**Computed mean nearest-neighbour distance and surface energy for films that contain titanium**

The table below lists the calculated mean nearest-neighbour distance and surface energy of 10 films that contain titanium. All values were obtained with MACE-MPA-0 in MACE 0.3.16.

```
crystal        crystal structure    film  mean nearest-neighbour distance (Å)  surface energy (J/m²)
TiO2(010)                   Pnma   7.5 Å                                 1.83                    0.4
TiAlO3(11-20)                R3c   4.9 Å                                 1.84                    1.1
TiVO4(010)                  Cmmm  13.2 Å                                 1.89                    0.3
TiO(11-20)               WC type   4.2 Å                                 2.01                    1.4
Ti3CN2(100)               P2_1/m  10.5 Å                                 2.02                    3.0
ZrTiN(100)                Pmn2_1   6.3 Å                                 2.05                    2.1
TiN(110)               rock salt  17.8 Å                                 2.09                    2.6
Hf3Ti2C5(010)               Immm   9.0 Å                                 2.21                    2.0
TiSi(100)                   Pnma  13.1 Å                                 2.44                    2.3
HfTiSi2(010)              Pmc2_1  15.4 Å                                 2.51                    2.2
```

The mean nearest-neighbour distance and the surface energy largely move together, so a larger mean nearest-neighbour distance mostly comes with a higher surface energy. Compare Hf3Ti2C5(010) with Ti3CN2(100). The mean nearest-neighbour distance is larger for Hf3Ti2C5(010) (2.21 Å against 2.02 Å), but the surface energy of Hf3Ti2C5(010) is lower (2.0 J/m² against 3.0 J/m²).

The mean nearest-neighbour distance ranges from 1.83 Å for TiO2(010) up to 2.51 Å for HfTiSi2(010). TiO(11-20) and Ti3CN2(100) have nearly the same mean nearest-neighbour distance (2.01 Å and 2.02 Å), but their surface energy differs clearly, at 1.4 J/m² and 3.0 J/m².